For 8 point defects in crystals that contain oxygen, the following table gives the maximum gap near the Fermi level and maximum atomic spin moment. These values come from calculations with AM05, carried out in SIESTA. It should be kept in mind that the geometries come from a prior relaxation with PBEsol.

```
crystal	crystal structure	defect	max. gap near the Fermi level (eV)	max. spin moment of an atom (μB)
NaNbO3	R-3	Na vacancy, cell of 39 atoms	3.975	0.10
SiO2	C2/c	4.17% N	4.291	0.70
CaMgO4	P2_1/c	Ca vacancy, cell of 23 atoms	2.565	0.24
Al2CoO4	spinel	Co vacancy, cell of 27 atoms	0.380	2.79
SrTiO3	P4/mmm	8.33% N, +1% biaxial strain in the (001) plane	1.257	0.47
MgSc2O4	spinel	Sc vacancy, cell of 27 atoms	3.632	0.45
V2ZnO6	C2	V-on-Zn antisite, cell of 36 atoms	1.834	1.47
La2AlFeO6	C2/m	16.7% N	0.299	2.91
```

As a tendency, the crystals whose maximum atomic spin moment is larger show a smaller maximum gap near the Fermi level, even if a few do not fit. A counterexample is provided by SiO2 with 4.17% N, whose maximum atomic spin moment of 0.70 μB is larger than the 0.24 μB of the Ca vacancy in CaMgO4, while its maximum gap near the Fermi level (4.291 eV) is nevertheless larger than the 2.565 eV of the Ca vacancy in CaMgO4. The two ends of the table in maximum atomic spin moment are La2AlFeO6 with 16.7% N, with 2.91 μB, and the Na vacancy in NaNbO3, with 0.10 μB, the former having the largest maximum atomic spin moment and the latter the smallest maximum atomic spin moment.